### Distance to the site's neighbours and change in volume per atom of point defects in crystals that contain aluminium

This update covers 8 point defects in crystals that contain aluminium, with the distance to the site's neighbours and change in volume per atom of each calculated with EAM in LAMMPS.

```
crystal   crystal structure                      defect  mean distance to neighbours (Å)  change in volume (%)
Al7Cu                  P2/m  Pb-doped, cell of 32 atoms                           3.0063                 3.757
Al4Ag3               I4/mmm                    6.67% Au                           2.8725                -0.165
Al                      fcc                    1.85% Ta                           2.8652                -0.053
Al5Cu                  Cmmm  Au-doped, cell of 36 atoms                           2.8434                 0.923
Al4CuPt3                 R3  Ag-doped, cell of 32 atoms                           2.6873                 1.181
AlCu                   R-3m  Fe-doped, cell of 32 atoms                           2.6783                -0.925
Al7Co                 P-6m2  Ni-doped, cell of 32 atoms                           2.6378                 0.133
TaAlCo2             Heusler  Ni-doped, cell of 32 atoms                           2.6071                 0.021
```

At the top end of the distance to the site's neighbours column is Pb-doped Al7Cu (3.0063 Å), and at the bottom end is Ni-doped TaAlCo2 (2.6071 Å). We see no clear relation between the distance to the site's neighbours and the change in volume per atom in this table. Ag-doped Al4CuPt3 and Fe-doped AlCu have almost the same distance to the site's neighbours (2.6873 Å and 2.6783 Å), but their change in volume per atom differs clearly, 1.181 % against -0.925 %.